This table lists the distance to the site's neighbours, substitution energy and change in volume per atom of 8 selenium-doped crystals. All values were calculated with PBEsol in the unnamed code.

```
crystal,crystal structure,defect,mean distance to neighbours (Å),substitution energy (eV),change in volume (%)
SiO2,P3_221,"Se-doped, cell of 27 atoms",1.838,7.7,4.378
RuO2,P4_2/mnm,"Se-doped, cell of 24 atoms",2.236,3.8,5.260
AlN,wurtzite,"Se-doped, cell of 48 atoms",2.328,5.8,3.918
NbN,NiAs type,"Se-doped, cell of 36 atoms",2.402,5.6,3.768
HfN,NiAs type,"Se-doped, cell of 48 atoms",2.471,4.9,2.835
Zr3O,P6_322,"Se-doped, cell of 24 atoms",2.546,4.3,4.968
Nb3Te,Pm-3n,"Se-doped, cell of 32 atoms",2.879,0.1,-0.958
LaBr3,P6_3/m,"Se-doped, cell of 24 atoms",3.407,2.4,0.215
```

Now compare distance to the site's neighbours and substitution energy. Crystals with a larger distance to the site's neighbours mostly have a lower substitution energy. This is a tendency, not a strict rule. The trend does not hold for every pair. Compare Se-doped NbN with Se-doped RuO2. The distance to the site's neighbours of Se-doped NbN is 2.402 Å, that of Se-doped RuO2 is 2.236 Å. But the substitution energy of Se-doped NbN is higher, at 5.6 eV against 3.8 eV. Which crystal has the highest substitution energy? It is Se-doped SiO2, at 7.7 eV. The lowest belongs to Se-doped Nb3Te, at 0.1 eV. These are neutral defects. Their energies are given for atoms exchanged with the pure elements.